## Films that contain lithium: ionisation energy, electron affinity and band gap

The table lists the ionisation energy, electron affinity and band gap of 18 films that contain lithium. All values were calculated with HSE06@PBE in GPAW 26.7.0. Relaxation of the structures was done earlier, using PBE.

```
crystal            crystal structure                    film  ionisation energy (eV)  electron affinity (eV)  band gap (eV)
LiGaS2(110)                    I-42d                   4.0 Å                   7.141                   3.042          4.099
Li2O(111)               antifluorite                   8.0 Å                   5.215                   0.917          4.298
Li3Al2GaO6(10-10)               P31m                  13.9 Å                   7.191                   3.722          3.469
LiAgF2(110)                    I-42d                   9.2 Å                   7.775                   4.192          3.583
Na2LiGaAs2(110)                 Cmce                   4.6 Å                   4.193                   2.784          1.409
Li3P(11-20)                 P6_3/mmc                  10.6 Å                   4.630                   3.011          1.619
LiBO2(110)                     I-42d                   6.0 Å                   7.829                   0.865          6.965
Li4Cl3F(10-10)                     –  14 Å, F at the surface                   8.067                   1.079          6.988
LiInTe2(110)                   I-42d                   9.2 Å                   6.079                   3.697          2.382
LiO(11-20)                  P6_3/mmc                   6.3 Å                   5.728                   1.305          4.423
Li5H2I3(110)                       –  11 Å, H at the surface                   4.699                   1.208          3.491
Li2Te(311)              antifluorite                  11.8 Å                   5.119                   2.159          2.960
LiGaAsI(11-20)                   R3m                   6.2 Å                   5.496                   3.892          1.605
LiNbO3(10-11)                      –   9 Å, O at the surface                   8.516                   2.986          5.530
Na2LiF3(10-10)                 P-3m1                   8.2 Å                   8.664                   1.411          7.253
Li2AlGaO4(010)                  C2/m                   5.8 Å                   7.605                   2.826          4.779
LiPbIO(010)                     C2/m                   6.1 Å                   6.344                   2.601          3.743
LiHF2(11-20)                    R-3m                   6.1 Å                  10.768                   1.105          9.663
```

Crystals with a larger band gap tend to have a higher ionisation energy as well. Li2O(111) and Li3Al2GaO6(10-10) go against this. Although Li2O(111) has the larger band gap of the two (4.298 eV and 3.469 eV), its ionisation energy of 5.215 eV is lower than the 7.191 eV of Li3Al2GaO6(10-10).

The mean band gap is 6.872 eV for the 4 crystals that contain fluorine and 3.627 eV for all others. The band gap is largest for LiHF2(11-20), at 9.663 eV, and smallest for Na2LiGaAs2(110), at 1.409 eV.